We calculated the ionisation energy and mean nearest-neighbour distance for 11 films that contain magnesium with PBE in VASP. The results are given in the table.

```
crystal	crystal structure	film	ionisation energy (eV)	mean nearest-neighbour distance (Å)
MgRuN2(11-20)	R3m	8.2 Å	3.780	1.90
MgSnAs2(110)	I-42d	6.5 Å	5.089	2.61
Mg2TeS(001)	–	12 Å, S at the surface	4.689	2.62
MgO(0001)	–	11 Å, Mg at the surface	5.537	2.03
Mg2ZnCdO4(11-20)	R3m	4.7 Å	5.270	1.96
Mg3Se2S(11-20)	P3m1	8.3 Å	6.239	2.47
MgZnSe2(10-10)	P6_3mc	10.8 Å	5.775	2.46
Mg2Ge(111)	antifluorite	7.4 Å	3.397	2.73
Mg3ZnO4(110)	P4/mmm	8.5 Å	4.884	2.12
MgHfN2(110)	I-42d	6.9 Å	3.816	2.02
MgCdS2(11-20)	P3m1	4.1 Å	6.440	2.41
```

Comparing the columns for mean nearest-neighbour distance and ionisation energy revealed no clear tendency in either direction. The 3 crystals that contain sulfur had a mean ionisation energy of 5.789 eV, against 4.694 eV for the rest. Of all entries, MgCdS2(11-20) had the highest ionisation energy (6.440 eV) and Mg2Ge(111) the lowest ionisation energy (3.397 eV). The crystals MgO(0001) and MgHfN2(110) had nearly the same mean nearest-neighbour distance, 2.03 Å and 2.02 Å, but clearly different ionisation energies, 5.537 eV and 3.816 eV.